### Calculated change in volume per atom and distance to the site's neighbours of cadmium-doped crystals

Here are the change in volume per atom and distance to the site's neighbours of 7 cadmium-doped crystals, as obtained from PET-OMat-S calculations with UPET.

| crystal | crystal structure | defect | change in volume (%) | mean distance to neighbours (Å) |
|---|---|---|---|---|
| MgIn | Cmmm | Cd-doped, −2% biaxial strain in the (110) plane, cell of 32 atoms | 0.454 | 3.22 |
| TlI | I4/mmm | Cd-doped, +1% biaxial strain in the (001) plane, cell of 32 atoms | −0.717 | 3.14 |
| Al2Mo | Cmmm | Cd-doped, cell of 54 atoms | 0.800 | 2.83 |
| Al2CuRu | P4/mmm | Cd-doped, cell of 32 atoms | 1.682 | 2.68 |
| Zr2CuAgSi4 | P-4m2 | Cd-doped, cell of 32 atoms | 0.615 | 2.66 |
| AlAgS2 | I-42d | Cd-doped, cell of 32 atoms | 2.056 | 2.53 |
| GaP | wurtzite | Cd-doped, cell of 36 atoms | 1.236 | 2.52 |

The distance to the site's neighbours ranges from 2.52 Å for Cd-doped GaP up to 3.22 Å for Cd-doped MgIn. The distance to the site's neighbours and the change in volume per atom tend to move in opposite directions in this table. An exception to this is Cd-doped MgIn compared with Cd-doped TlI. Its distance to the site's neighbours is larger (3.22 Å against 3.14 Å), and still its change in volume per atom (0.454 %) is larger than that of Cd-doped TlI (−0.717 %).